Formation energy and mean nearest-neighbour distance in crystals that contain aluminium

Calculations with PBE, performed in GPAW 26.7.0, provide the formation energy and mean nearest-neighbour distance of 8 crystals that contain aluminium, which are shown in the table.

```
crystal	formation energy (eV/atom)	mean nearest-neighbour distance (Å)
AlRu3 (Fm-3m)	-0.03	2.63
Al2NiRu (Pmn2_1)	-0.31	2.50
AlPb3 (P-6m2)	0.16	3.22
AlGa2BN4 (Amm2)	-0.57	1.76
Al2Tl2SO3 (R-3m)	-1.72	2.22
AlGaO3 (R3c)	-2.37	1.91
AlSb (I-4m2)	0.07	2.84
Al3Cu (P4/mmm)	-0.10	2.67
```

The mean nearest-neighbour distance and the formation energy tend to rise together: most crystals with a larger mean nearest-neighbour distance also have a higher formation energy. A case that does not fit is that of Al2Tl2SO3 and AlGa2BN4. The mean nearest-neighbour distance is 2.22 Å for Al2Tl2SO3 and 1.76 Å for AlGa2BN4, and the formation energy is -1.72 eV/atom and -0.57 eV/atom, so the crystal with the larger mean nearest-neighbour distance here has the lower formation energy. Among the crystals in the table, AlPb3 has the highest formation energy, at 0.16 eV/atom, and AlGaO3 the lowest, at -2.37 eV/atom.